Calculated lattice parameter a and elastic constant C44 for 14 crystals of space group P4mm that contain germanium are given in the table. The calculations used MACE-MPA-0 as implemented in MACE.

| crystal | a (Å) | C44 (GPa) |
|---|---|---|
| NiPtSiGe | 3.359 | 47.25 |
| Zn3FeNi3Ge | 3.654 | 52.06 |
| VIrRuGe | 2.877 | 53.53 |
| Zr2Ti2SiGe | 3.867 | 56.54 |
| CoPdSiGe | 3.291 | 69.60 |
| AlCoRuGe | 2.975 | 89.78 |
| Ti2V2SiGe | 3.561 | 91.84 |
| TiWSi2Ge2 | 3.276 | 101.13 |
| Mn3GaFe3Ge | 3.718 | 102.99 |
| FeNi3Ir3Ge | 3.807 | 112.72 |
| VSiGe | 3.192 | 115.98 |
| VWSi2Ge2 | 3.237 | 118.50 |
| TaWSi2Ge2 | 3.305 | 120.26 |
| WMoSi2Ge2 | 3.270 | 135.12 |

At the upper end of the lattice parameter a values is Zr2Ti2SiGe with 3.867 Å. At the lower end is VIrRuGe with 2.877 Å. The lattice parameter a and the elastic constant C44 vary largely independently of each other in these data. Averaged over the 3 crystals that contain iron, the lattice parameter a is 3.726 Å. For the rest of the table the mean is 3.292 Å.